The table lists the calculated Poisson's ratio, volume per atom, elastic constant C13 and elastic constant C12 of 9 crystals that contain carbon. All values were obtained with PBE in VASP.

\begin{tabular}{lrrrrr}
\hline
crystal & structure & Poisson's ratio & volume per atom (Å³) & C13 (GPa) & C12 (GPa) \\
\hline
Rb2PtC2 & P-3m1 & 0.301 & 27.2 & 7.2 & 16.3 \\
Rb2PdC2 & P-3m1 & 0.311 & 27.4 & 9.0 & 15.1 \\
LiAlC & P6\_3/mmc & 0.227 & 12.1 & 16.9 & 145.5 \\
Li2PtC2 & P-3m1 & 0.302 & 13.6 & 19.3 & 24.6 \\
Si7C & I-42m & 0.216 & 17.4 & 70.9 & 69.8 \\
HfSiC2 & P6\_3mc & 0.397 & 13.3 & 92.4 & 124.8 \\
ZrSi5C6 & P31m & 0.239 & 11.3 & 93.5 & 136.6 \\
ZrAlC2 & P4/mmm & 0.273 & 11.8 & 114.5 & 123.5 \\
VMoC2 & P4/mmm & 0.247 & 9.8 & 151.2 & 230.8 \\
\hline
\end{tabular}

Crystals with a larger volume per atom tend to have a lower elastic constant C12. Compared with ZrSi5C6, LiAlC has a larger volume per atom (12.1 Å³ against 11.3 Å³) but an elastic constant C12 that is higher (145.5 GPa against 136.6 GPa). This pair runs against the tendency. The elastic constant C12 is highest for VMoC2, at 230.8 GPa, and lowest for Rb2PdC2, at 15.1 GPa.